For 15 crystals of space group P4/mmm, PBEsol calculations in VASP 6.6.1 yield the minimum direct gaps shown in the table. The crystal structures come from an earlier relaxation with PBE. The mean atomic mass column reflects the formula of each crystal, not a computed value.

| crystal | minimum direct gap (eV) | mean atomic mass (u) |
|---|---|---|
| SiPbB12 | 0.367 | 26.1 |
| GePbB12 | 0.444 | 29.3 |
| SnPbB12 | 0.763 | 32.5 |
| SrCaZr2O6 | 3.557 | 40.6 |
| BaHfAl2O6 | 2.450 | 46.6 |
| SrTi2PbO6 | 1.929 | 48.7 |
| LaAl2BiO6 | 3.061 | 49.8 |
| ZrHfGe2O6 | 1.356 | 51.1 |
| Ba2TiSnO6 | 1.989 | 53.7 |
| ZrHfO4 | 3.324 | 55.6 |
| Sr2InAgO4 | 1.567 | 57.7 |
| Ba2ZrHfO6 | 3.410 | 64.0 |
| HfTiPb2O6 | 1.627 | 73.7 |
| Cs2GePbCl6 | 1.304 | 75.8 |
| CuAuCl2 | 0.868 | 82.9 |

We see no clear trend linking the mean atomic mass to the minimum direct gap in these data. Down the group, the minimum direct gap grows steadily: SiPbB12 0.367 eV, GePbB12 0.444 eV, SnPbB12 0.763 eV.